We calculated the distance to the site's neighbours and gap between filled and empty levels of 20 bismuth-doped crystals with HSE06, using the unnamed code. The results are shown in the table below.

| crystal | crystal structure | defect | mean distance to neighbours (Å) | gap between filled and empty levels (eV) |
|---|---|---|---|---|
| CaAl2O4 | P2_1/m | Bi-doped, cell of 28 atoms | 2.594 | 1.87 |
| Ga2TeSe2 | I4_1md | Bi-doped, cell of 30 atoms | 2.715 | 1.31 |
| BeSe | zinc blende | Bi-doped, cell of 54 atoms | 2.722 | 0.00 |
| Ga4SnSb2Te | I-42m | Bi-doped, cell of 32 atoms | 2.751 | 0.00 |
| Hf2CN4 | P-3m1 | Bi-doped, cell of 28 atoms | 2.205 | 0.50 |
| SrSc2O4 | Cmcm | Bi-doped, cell of 42 atoms | 2.333 | 3.39 |
| AgInTe2 | I-42d | Bi-doped, cell of 32 atoms | 2.914 | 0.50 |
| Sn3TeSe8 | – | Bi-doped, sheet, cell of 36 atoms | 2.923 | 0.00 |
| Cu2ZnSnSe4 | I-42m | Bi-doped, cell of 40 atoms | 2.811 | 0.00 |
| MgGeN2 | Pna2_1 | Bi-doped, cell of 32 atoms | 2.184 | 0.96 |
| Al2O3 | R-3c | Bi-doped, cell of 70 atoms | 2.255 | 5.65 |
| Ca3SiO | Imma | Bi-doped, cell of 40 atoms | 3.421 | 0.00 |
| Zn2Sn2Sb3As | C2 | Bi-doped, cell of 32 atoms | 2.820 | 0.33 |
| Pb7Se2S5 | P-1 | Bi-doped, cell of 28 atoms | 2.895 | 0.00 |
| Mg2SiO4 | P-3m1 | Bi-doped, cell of 42 atoms | 2.083 | 1.61 |
| MgCd2Hg2Te5 | I-4m2 | Bi-doped, cell of 30 atoms | 2.834 | 0.00 |
| AlAgTe2 | I-42d | Bi-doped, cell of 32 atoms | 2.811 | 0.69 |
| GaN | wurtzite | Bi-doped, cell of 36 atoms | 2.273 | 1.73 |
| SiO2 | I-42d | Bi-doped, cell of 48 atoms | 2.079 | 1.68 |
| Y2Si2O7 | P2_1/m | Bi-doped, cell of 44 atoms | 2.070 | 1.90 |

Comparing any two crystals in the table, the one with the larger gap between filled and empty levels will usually have the smaller distance to the site's neighbours. This is a general pattern rather than a rule without exceptions. We can see an exception when we compare Bi-doped AgInTe2 with Bi-doped BeSe. Bi-doped AgInTe2 has the larger gap between filled and empty levels (0.50 eV against 0.00 eV), and yet its distance to the site's neighbours of 2.914 Å is larger than the 2.722 Å of Bi-doped BeSe. If we pick out the 3 crystals that contain aluminium, their mean gap between filled and empty levels comes to 2.74 eV. The others have a mean gap between filled and empty levels of 0.82 eV.